## Computed lattice parameter a and maximum zone-centre phonon frequency without LO shift for crystals of space group R-3m that contain oxygen

Listed below are 7 crystals of space group R-3m that contain oxygen with their lattice parameter a and maximum zone-centre phonon frequency without LO shift, each worked out in the unnamed plane-wave code with HSE06.

```
crystal  a (Å)  max. phonon at Γ, no LO shift (cm⁻¹)
CoNiO2   2.798                                 786.8
CoPtO2   2.821                                 776.0
CoPdO2   2.826                                 753.6
PdIrO2   3.126                                 699.2
InAgO2   3.296                                 616.2
MnPdO2   3.008                                 588.6
ScSiO    3.602                                 501.0
```

On the whole, crystals with a larger lattice parameter a have a lower maximum zone-centre phonon frequency without LO shift, though not every pair follows this. Not every crystal fits, though. PdIrO2 has a larger lattice parameter a than MnPdO2 (3.126 Å against 3.008 Å), yet a higher maximum zone-centre phonon frequency without LO shift (699.2 cm⁻¹ against 588.6 cm⁻¹). No crystal here goes above the maximum zone-centre phonon frequency without LO shift of CoNiO2, which is 786.8 cm⁻¹, or below that of ScSiO, which is 501.0 cm⁻¹. The 3 crystals that contain cobalt have a mean maximum zone-centre phonon frequency without LO shift of 772.1 cm⁻¹. The others average 601.2 cm⁻¹. CoNiO2 786.8 cm⁻¹, CoPdO2 753.6 cm⁻¹, CoPtO2 776.0 cm⁻¹: along this series, where one element moves down its group, the maximum zone-centre phonon frequency without LO shift neither rises nor falls all the way.